The table below listed the formation energy and density of states near the Fermi level of 15 crystals of space group P3m1, all calculated with PBEsol in the unnamed code.

| crystal | formation energy (eV/atom) | DOS within 0.2 eV of the Fermi level (states/eV per atom) |
|---|---|---|
| W3MoN4 | -0.2328 | 0.626 |
| CoCu2Ru | 0.1661 | 0.953 |
| Hf2WCN2 | -0.9428 | 0.499 |
| Li3Cu3AsP | -0.3652 | 0.067 |
| HfMoSi2C4 | 0.0904 | 0.296 |
| ZrHf3Al2C2 | -0.7281 | 0.309 |
| TaAlN2 | -0.9599 | 0.496 |
| Hf2NbCN2 | -1.4450 | 0.290 |
| ZrNb2CN2 | -1.1870 | 0.406 |
| Al2Cu3Ag | -0.0333 | 0.310 |
| TaNbC | -0.6113 | 0.301 |
| CoNi2Mo2Si4 | -0.1536 | 0.457 |
| GaAgSe2 | -0.2892 | 0.116 |
| Si5C | 0.2673 | 0.140 |
| InAgAuSn | -0.1356 | 0.327 |

The formation energy was highest for Si5C and lowest for Hf2NbCN2, with values of 0.2673 eV/atom and -1.4450 eV/atom. We found no clear connection between formation energy and density of states near the Fermi level among these crystals.